## Density of states near the Fermi level and volume per atom in a set of crystals of space group F-43m

This table holds calculated density of states near the Fermi level and volume per atom for 15 crystals of space group F-43m. The method was r2SCAN, run in VASP.

\begin{tabular}{lrr}
\hline
crystal & DOS within 0.2 eV of the Fermi level (states/eV per atom) & volume per atom (Å³) \\
\hline
LaMgNi4 & 0.900 & 14.742 \\
Fe2CoSn & 0.827 & 13.326 \\
TiAlPt4 & 0.696 & 16.500 \\
Mg2TlCd & 0.441 & 23.381 \\
ZrCuHg2 & 0.392 & 18.735 \\
InCoAgAu & 0.362 & 17.020 \\
LiCd2Ge & 0.356 & 19.496 \\
NiCuAgBi & 0.349 & 16.787 \\
Cu2AgBi & 0.331 & 17.800 \\
NaLaHfNbO6 & 0.263 & 13.176 \\
Li2AuSn & 0.244 & 16.990 \\
KSrNbWO6 & 0.235 & 12.691 \\
Ag2AuSn & 0.227 & 19.099 \\
Cu2AuSn & 0.220 & 15.991 \\
Na2GaIn & 0.139 & 22.015 \\
\hline
\end{tabular}

The density of states near the Fermi level says little about the volume per atom here. The two do not follow each other in any clear way. The density of states near the Fermi level ranges from 0.139 states/eV per atom for Na2GaIn to 0.900 states/eV per atom for LaMgNi4.